### Crystals that contain copper compared by volume per atom and longitudinal speed of sound

This covers 14 crystals that contain copper. The volume per atom and longitudinal speed of sound in the table were all obtained from PBEsol calculations in Quantum ESPRESSO.

| crystal | volume per atom (Å³) | longitudinal speed of sound (km/s) |
|---|---|---|
| Cu2HgBr4 (I-42m) | 26.572 | 2.176 |
| Cu2HgI4 (I-42m) | 31.597 | 2.325 |
| AlCuHg2Se4 (I-4) | 24.762 | 3.607 |
| CuAuSn (I4/mmm) | 17.706 | 3.629 |
| GaCuTe2 (I-42d) | 26.865 | 3.932 |
| CuCl (rock salt) | 15.575 | 4.041 |
| Li2CuSn (F-43m) | 14.969 | 4.469 |
| Li2CuSb (F-43m) | 15.150 | 4.529 |
| Cu2O (Pn-3m) | 12.561 | 4.729 |
| CuIr3 (Cu3Au type) | 13.565 | 5.032 |
| AlCoCu (half-Heusler) | 13.632 | 5.077 |
| AlCu3 (Cu3Au type) | 11.962 | 5.479 |
| GaCuS2 (I-42d) | 18.232 | 5.581 |
| Hf3CuN4 (Pm-3m) | 10.999 | 6.222 |

At the top end for longitudinal speed of sound is Hf3CuN4 with 6.222 km/s. At the bottom is Cu2HgBr4 with 2.176 km/s. Crystals with a higher longitudinal speed of sound mostly have a smaller volume per atom, though not in every case. It doesn't hold for GaCuS2 and Li2CuSn. With 5.581 km/s against 4.469 km/s, GaCuS2 has the higher longitudinal speed of sound of the two, yet its volume per atom (18.232 Å³) is larger than that of Li2CuSn (14.969 Å³). GaCuTe2 and AlCuHg2Se4 are another exception: GaCuTe2 has the higher longitudinal speed of sound (3.932 km/s against 3.607 km/s), but its volume per atom is larger (26.865 Å³ against 24.762 Å³). Taking the 3 crystals that contain mercury as one group, their mean longitudinal speed of sound is 2.703 km/s, while the other crystals average 4.793 km/s.